### Crystals that contain strontium: mean nearest-neighbour distance, formation energy and density

Listed here are mean nearest-neighbour distance, formation energy and density for 9 crystals that contain strontium. They were obtained from calculations with SevenNet at the SevenNet-0 level. The mean atomic mass requires no calculation beyond the formula of each crystal.

```
crystal       structure  mean nearest-neighbour distance (Å)  formation energy (eV/atom)  mean atomic mass (u)  density (g/cm³)
Ba2SrTi3O9         Cmmm                                 2.16                     -3.1428                    43             5.60
Sr4SnPbO8          C2/m                                 2.20                     -2.2306                    57             5.94
BaSrSnO4         Cmc2_1                                 2.22                     -2.3884                    58             5.93
SrEuO2           P4/mmm                                 2.57                     -2.7665                    68             6.61
Sr2CrHgS4        P4/mmm                                 2.51                     -1.1690                    70             4.20
SrCaTeS             R3m                                 3.05                     -1.8863                    72             3.93
SrAgSBr          P4/nmm                                 2.86                     -1.2639                    77             4.79
SrZrIn3Sn3         P4mm                                 3.17                     -0.2963                   110             6.90
SrPt2       cubic Laves                                 2.95                     -0.8626                   159            12.90
```

The formation energy ranges from -3.1428 eV/atom for Ba2SrTi3O9 to -0.2963 eV/atom for SrZrIn3Sn3. A higher formation energy mostly goes with a higher mean atomic mass in this set.

The tendency does not hold for Sr4SnPbO8 compared with SrEuO2. With a higher formation energy (-2.2306 eV/atom, against -2.7665 eV/atom for SrEuO2), Sr4SnPbO8 has a lower mean atomic mass, 57 u against 68 u. The 4 crystals that contain oxygen have a mean formation energy of -2.6321 eV/atom. For the others the mean is -1.0956 eV/atom.